Calculated electron affinity, ionisation energy and band gap of films with (0001) faces that contain germanium

We computed the electron affinity, ionisation energy and band gap of 6 films with (0001) faces that contain germanium at the HSEsol level in VASP, and the table gathers the values. We used structures that had previously been relaxed with PBEsol.

| crystal | crystal structure | film | electron affinity (eV) | ionisation energy (eV) | band gap (eV) |
|---|---|---|---|---|---|
| MgGeO3(0001) | R-3 | 18.3 Å | 1.62 | 7.15 | 5.532 |
| Ge(0001) | P6_3/mmc | 19.7 Å, H-capped | 3.94 | 4.66 | 0.720 |
| Ge15Sb2N18(0001) | – | 8 Å, Sb at the surface | 4.39 | 5.72 | 1.327 |
| Ge15As2N18(0001) | – | 8 Å, As at the surface | 4.41 | 6.41 | 2.002 |
| Ge15P2N18(0001) | – | 8 Å, P at the surface | 4.51 | 6.61 | 2.098 |
| Ge3N4(0001) | – | 8 Å, N at the surface | 4.88 | 6.82 | 1.936 |

At the top end of the band gap values sits MgGeO3(0001) with 5.532 eV. At the bottom end is Ge(0001) with 0.720 eV. The band gap and the ionisation energy largely go together in this set: a larger band gap usually comes with a higher ionisation energy. The trend does not hold for Ge15As2N18(0001) and Ge3N4(0001). Although the band gap of Ge15As2N18(0001) is larger (2.002 eV versus 1.936 eV), its ionisation energy (6.41 eV) is lower than that of Ge3N4(0001) (6.82 eV).